# Minimum direct gaps in crystals that contain magnesium

For this comparison I took 11 crystals that contain magnesium and calculated their minimum direct gaps with HSEsol, using the unnamed code. The atomic positions and cells had been relaxed with PBE before I ran these calculations. Unlike the other values, the mean atomic mass comes straight from the chemical formula.

| crystal | structure | mean atomic mass (u) | minimum direct gap (eV) |
|---|---|---|---|
| MgZn2O3 | P-3m1 | 34 | 3.382 |
| MgBe3O4 | Amm2 | 14 | 6.843 |
| La4MgS6O | P6_3mc | 66 | 3.850 |
| MgSnO3 | R-3 | 38 | 4.274 |
| Mg2ZrTiS6 | R3 | 38 | 2.280 |
| MgZn2CdO4 | Amm2 | 41 | 2.135 |
| Mg2SiSnO6 | R3 | 29 | 5.060 |
| MgSnB2O6 | R-3 | 26 | 5.387 |
| MgGeO3 | R-3 | 29 | 5.469 |
| Mg2PbSe2S | P-3m1 | 74 | 2.113 |
| Sr2MgWO6 | Fm-3m | 48 | 4.248 |

The minimum direct gaps range from 2.113 eV for Mg2PbSe2S up to 6.843 eV for MgBe3O4. I see a general tendency for the mean atomic mass to be lower when the minimum direct gap is larger. It is a tendency, not a law. The tendency does not hold for Sr2MgWO6 compared with Mg2ZrTiS6. Although the minimum direct gap of Sr2MgWO6 is larger (4.248 eV against 2.280 eV), its mean atomic mass, 48 u, is higher than the 38 u of Mg2ZrTiS6. A further case is La4MgS6O compared with MgZn2CdO4. Here La4MgS6O has the larger minimum direct gap (3.850 eV, against 2.135 eV for MgZn2CdO4), and still its mean atomic mass of 66 u is higher than the 41 u I obtained for MgZn2CdO4. The 3 crystals that contain sulfur average 2.748 eV in minimum direct gap. The remaining ones average 4.600 eV. For MgZn2CdO4 and Mg2PbSe2S, the minimum direct gaps of 2.135 eV and 2.113 eV are practically the same, while the mean atomic masses of 41 u and 74 u differ clearly.

Calculations like these cannot tell us whether all of these crystals can actually be made, and some of them exist only on paper.